Table: band gap and electron affinity for single layers

Each row of the table is one of 11 single layers. The band gap and electron affinity are given for each. The calculations used PBE and were run in VASP.

\begin{tabular}{lrr}
\hline
crystal & band gap (eV) & electron affinity (eV) \\
\hline
ZrTi3S8 & 0.243 & 5.7 \\
BiSb5S9 & 0.657 & 5.2 \\
Sc2Sb2Te3SeS2 & 0.719 & 4.6 \\
ZnTe & 0.789 & 4.4 \\
Ge4Te3Se & 0.885 & 3.4 \\
Zr3SeS5 & 0.944 & 5.2 \\
CuInS2 & 1.131 & 4.5 \\
VReMo2S8 & 1.356 & 4.4 \\
ScBiS3 & 2.146 & 4.4 \\
SbI3 & 2.217 & 4.0 \\
GaHO2 & 2.693 & 3.2 \\
\hline
\end{tabular}

Now compare electron affinity and band gap. Crystals with a larger electron affinity mostly have a smaller band gap. This is a tendency, not a strict rule. Here is a case that breaks the rule. VReMo2S8 has an electron affinity of 4.4 eV, Ge4Te3Se one of 3.4 eV. So the electron affinity is larger for VReMo2S8. Its band gap is 1.356 eV, though, and that is larger than 0.885 eV for Ge4Te3Se. We see the same kind of exception for Zr3SeS5 and ZnTe. The electron affinity is larger for Zr3SeS5 (5.2 eV) than for ZnTe (4.4 eV). The band gap does not follow. It is larger for Zr3SeS5 (0.944 eV) than for ZnTe (0.789 eV). Which crystal has the largest band gap? It is GaHO2, at 2.693 eV. The smallest belongs to ZrTi3S8, at 0.243 eV.